This table gives calculated effective hole mass and band gap for 6 crystals that contain lead. The calculations used SCAN and were run in VASP 6.6.1. Relaxation of the structures was done separately, with PBEsol.

```
crystal	structure	hole mass (mₑ)	band gap (eV)
Pb4Se3S	Imma	0.112	0.441
MgPbTeSe	R3m	0.280	0.694
ZrTiPb2O6	P4/mmm	0.456	2.062
NbGaPb2O6	P4/mmm	0.489	1.547
HfTiPb2O6	P4mm	0.540	2.835
LaNbPb2O6	Fm-3m	0.553	1.904
```

Of all entries, HfTiPb2O6 has the largest band gap (2.835 eV) and Pb4Se3S the smallest band gap (0.441 eV). There is a clear tendency here. Where the effective hole mass is larger, the band gap is usually larger too. Compare NbGaPb2O6 and ZrTiPb2O6. The effective hole mass is 0.489 mₑ for NbGaPb2O6 and 0.456 mₑ for ZrTiPb2O6, so NbGaPb2O6 has the larger effective hole mass. Still, its band gap of 1.547 eV is smaller than the 2.062 eV of ZrTiPb2O6.